The table lists 17 films that contain zinc with their mean nearest-neighbour distance and surface energy. We calculated these values with PET-MAD-S 1.6, using UPET 0.3.1.

```
crystal            crystal structure    film  mean nearest-neighbour distance (Å)  surface energy (J/m²)
ZnBeO2(110)                    I-42d   7.5 Å                               1.6740                   1.29
Zn3CdS4(010)                    Amm2   9.3 Å                               2.2197                   1.43
Zn5SeS4(11-20)                   R3m   7.8 Å                               2.2870                   0.50
ZnS(110)                 zinc blende  15.2 Å                               2.3003                   0.55
Zn5Se2S3(11-20)                  R3m   7.6 Å                               2.3085                   0.45
Zn3Hg2SeS4(010)                 Imm2   4.0 Å                               2.3135                   0.31
Zn2Hg2SeS3(11-20)               P3m1   4.1 Å                               2.3360                   0.25
MgZnSe2(10-10)                P6_3mc   3.6 Å                               2.3955                   0.36
ZnCdSe2(11-20)                  P3m1   8.2 Å                               2.4593                   0.30
ZnHgSe2(10-10)                P6_3mc  10.8 Å                               2.4754                   0.28
Zn5Te4Se(010)                     Cm   4.2 Å                               2.5010                   0.30
ZnHgTeSe(11-20)                 P3m1  12.9 Å                               2.5265                   0.24
Li2ZnGe(110)                   F-43m  10.8 Å                               2.5609                   0.76
LiZn(111)                      Fd-3m   3.6 Å                               2.6124                   0.54
Ti2ZnSi(110)                    Pmmm   4.5 Å                               2.6368                   1.78
MgZnTe2(11-20)                  P3m1   8.8 Å                               2.6437                   0.30
ZnAl3(111)                Cu3Au type  13.9 Å                               2.8030                   0.90
```

Knowing the mean nearest-neighbour distance of a crystal here does not indicate its surface energy in any clear way.